## Crystals of space group R-3m: Fermi velocity and density of states near the Fermi level

Below are the Fermi velocity and density of states near the Fermi level of 10 crystals of space group R-3m. We calculated them with LAK, using VASP. Structural relaxation was done first, with r2SCAN, not with the method used for the values here. The mean atomic mass is not a calculated result. It follows directly from the formula.

```
crystal  mean Fermi velocity (×10⁵ m/s)  DOS within 0.2 eV of the Fermi level (states/eV per atom)  mean atomic mass (u)
Zr2CN                              8.63                                                        0.2                 52.12
LiMoO2                             6.73                                                        0.2                 33.72
Nb2GeC                             5.14                                                        0.6                 67.61
LiMoC2                             4.71                                                        0.3                 31.73
Hg2SeS                             4.66                                                        0.4                128.05
SiSn                               4.38                                                        0.2                 73.40
TiMo                               4.28                                                        1.1                 71.91
Ru2N                               4.24                                                        1.1                 72.05
LiMoS2                             4.04                                                        0.6                 41.75
LiMoSe2                            3.18                                                        0.8                 65.21
```

Here density of states near the Fermi level and Fermi velocity mostly move in opposite directions. A higher density of states near the Fermi level usually comes with a lower Fermi velocity. Nb2GeC is an exception. Its density of states near the Fermi level is higher than that of SiSn (0.6 states/eV per atom against 0.2 states/eV per atom). Yet its Fermi velocity is higher: 5.14 ×10⁵ m/s against 4.38 ×10⁵ m/s. Down one group of the periodic table the density of states near the Fermi level climbs step by step: LiMoO2 0.2 states/eV per atom, LiMoS2 0.6 states/eV per atom, LiMoSe2 0.8 states/eV per atom.